A comparison of maximum zone-centre phonon frequencies without LO shift in crystals of space group I4mm

Calculations with PBEsol in VASP provided the maximum zone-centre phonon frequencies without LO shift of 12 crystals of space group I4mm, which are presented in the following table. The column for mean atomic mass is derived from the chemical formulae rather than from the calculations.

```
crystal,"max. phonon at Γ, no LO shift (cm⁻¹)",mean atomic mass (u)
YCdPt,206.10,132.1
Ca4BiAs,228.88,74.0
FeCoNi,276.58,57.8
AlCu2Ag2,282.56,74.0
AlCoCu,328.37,49.8
BaNi2AsP,342.02,72.1
LaAl3Au,349.19,83.4
SrPtSi3,370.99,73.4
Ca4SbPO,397.09,47.0
RbYTiO4,871.22,40.9
RbScTiO4,882.44,34.6
TaNbO5,1022.84,50.6
```

TaNbO5 shows the highest maximum zone-centre phonon frequency without LO shift in the set, 1022.84 cm⁻¹, while the lowest maximum zone-centre phonon frequency without LO shift, 206.10 cm⁻¹, is found for YCdPt. The data suggest an inverse tendency: where the maximum zone-centre phonon frequency without LO shift is higher, the mean atomic mass is usually lower. LaAl3Au and FeCoNi go against this tendency. LaAl3Au has the higher maximum zone-centre phonon frequency without LO shift of the two (349.19 cm⁻¹ against 276.58 cm⁻¹). Yet its mean atomic mass is higher: 83.4 u against 57.8 u. The mean maximum zone-centre phonon frequency without LO shift is 793.40 cm⁻¹ for the 4 entries that contain oxygen and 298.09 cm⁻¹ for all other entries.